# Formation energy and band gap of crystals of space group Cm that contain chlorine

Listed here are 16 crystals of space group Cm that contain chlorine with their formation energy and band gap. The values come from calculations with PBE+D3(BJ), run in VASP.

| crystal | formation energy (eV/atom) | band gap (eV) |
|---|---|---|
| Hf2Br3Cl3 | -1.62 | 0.0 |
| MgPbBr2Cl2 | -1.49 | 3.1 |
| MgHgBr2Cl2 | -1.24 | 2.1 |
| Nb2Br5Cl3 | -1.21 | 0.8 |
| CdBrCl | -1.12 | 2.9 |
| Cd3Br5Cl | -1.09 | 2.7 |
| VInN2Cl2 | -0.59 | 1.4 |
| Ti2As3P2Cl3 | -0.58 | 0.0 |
| SnTeICl | -0.46 | 0.0 |
| VInP2Cl2 | -0.43 | 0.0 |
| SnSeICl | -0.43 | 0.0 |
| TaMoAs2Cl2 | -0.42 | 0.0 |
| ReMoP2Cl2 | -0.14 | 0.0 |
| As2P5Cl3 | -0.10 | 0.0 |
| ZnFeAsCl | -0.03 | 0.0 |
| ZnCoAsCl | 0.03 | 0.0 |

In this set the formation energy is highest for ZnCoAsCl (0.03 eV/atom) and lowest for Hf2Br3Cl3 (-1.62 eV/atom). A higher formation energy goes, on the whole, with a smaller band gap. Compared with Hf2Br3Cl3, VInN2Cl2 has a higher formation energy, -0.59 eV/atom against -1.62 eV/atom. Even so, its band gap of 1.4 eV is larger than that of Hf2Br3Cl3, 0.0 eV. The 6 crystals that contain bromine have a mean formation energy of -1.29 eV/atom. The others average -0.32 eV/atom.